# Calculated surface energy and mean nearest-neighbour distance of films that contain thorium

Calculated values of the surface energy and mean nearest-neighbour distance are reported here for 16 films that contain thorium. All calculations were carried out in UPET 0.3.1 at the PET-MAD-S 1.6 level.

```
crystal        crystal structure   film  surface energy (J/m²)  mean nearest-neighbour distance (Å)
ThReB4(010)                 Cmmm  9.5 Å                   2.46                                2.020
ThRu2B2(001)                Fddd  7.5 Å                   2.25                                2.184
ThPt2B2C(100)             I4/mmm  3.8 Å                   1.95                                1.881
ThRh2Si2(100)             I4/mmm  8.1 Å                   1.89                                2.501
ThCu2Si2(100)             I4/mmm  8.2 Å                   1.65                                2.496
ThCu2Ge2(100)             I4/mmm  6.2 Å                   1.59                                2.545
ThRhSi3(100)                I4mm  8.5 Å                   1.32                                2.509
Th2Ga(101)                I4/mcm  9.1 Å                   1.27                                3.034
Th2Cu(101)                I4/mcm  4.4 Å                   1.27                                2.886
Th2Al(101)                I4/mcm  9.0 Å                   1.26                                3.043
Th2Ag(101)                I4/mcm  4.5 Å                   1.23                                3.095
ThSb2(100)                P4/nmm  6.5 Å                   1.18                                3.139
Th3LaZn2(110)               Fmm2  9.7 Å                   1.14                                2.976
ThCd3(0001)             P6_3/mmc  7.3 Å                   1.10                                3.138
ThGe2(110)              I4_1/amd  5.7 Å                   0.78                                2.667
ThS2(001)                   Pnma  4.3 Å                   0.31                                2.803
```

Where the surface energy is higher, the mean nearest-neighbour distance is mostly smaller. This tendency is not followed by Th2Al(101) and ThGe2(110). Although Th2Al(101) has the higher surface energy (1.26 J/m², compared with 0.78 J/m² for ThGe2(110)), its mean nearest-neighbour distance of 3.043 Å is larger than the 2.667 Å of ThGe2(110). A deviation of the same kind is observed for Th2Ag(101) relative to ThS2(001). The surface energy of Th2Ag(101) is higher, at 1.23 J/m² against 0.31 J/m², but a larger mean nearest-neighbour distance is obtained for it (3.095 Å against 2.803 Å).